Calculated defect formation energy, outward shift of the neighbours and maximum shift of a host atom of 13 point defects in crystals that contain phosphorus are collected in the table. All values were obtained with PET-MAD-S 1.6 in UPET.

```
crystal	crystal structure	defect	defect formation energy (eV)	mean outward shift of neighbours (Å)	max. shift of a host atom (Å)
SrIrP	P2_13	P vacancy, cell of 23 atoms	4.530	-0.6	0.56
Cu3P	P-3c1	Cu-on-P antisite, cell of 24 atoms	0.790	0.0	0.49
Al2InPN2	P3m1	P-on-N antisite (next to 1 Al), cell of 24 atoms	2.060	0.5	0.49
BaIr2P2	I4/mmm	Ir-on-P antisite, cell of 25 atoms	1.830	-0.1	0.36
ZrTiPTe2	–	Te-on-P antisite, sheet, cell of 35 atoms	1.483	0.3	0.30
SnP3	R-3m	Sn-on-P antisite, cell of 32 atoms	0.540	0.2	0.18
BaGaCuP2	I-4m2	Ga-on-Cu antisite, cell of 25 atoms	0.896	0.0	0.16
Ga2InP3	P6_3mc	In-on-Ga antisite (site 2 of 2), cell of 36 atoms	0.272	0.1	0.14
CaAg2P2	I4/mmm	Ag vacancy, cell of 24 atoms	-0.227	-0.1	0.13
WP	WC type	P-on-W antisite, cell of 36 atoms	2.070	0.0	0.09
Al3Ga3P5N	Cm	Al-on-Ga antisite (next to 2 N and 2 P), cell of 36 atoms	-0.913	-0.1	0.09
Ta2AsP	Imm2	As-on-Ta antisite (next to 2 As and 4 P), cell of 36 atoms	3.371	0.0	0.08
CaCuP	P6_3/mmc	P vacancy, cell of 23 atoms	4.080	0.0	0.03
```

No systematic trend connects the defect formation energy with the maximum shift of a host atom in the table. The mean defect formation energy is 0.085 eV among the 3 crystals that contain gallium and 2.053 eV among the rest. The defects carry no charge, and their energies assume exchange of atoms with the pure elements.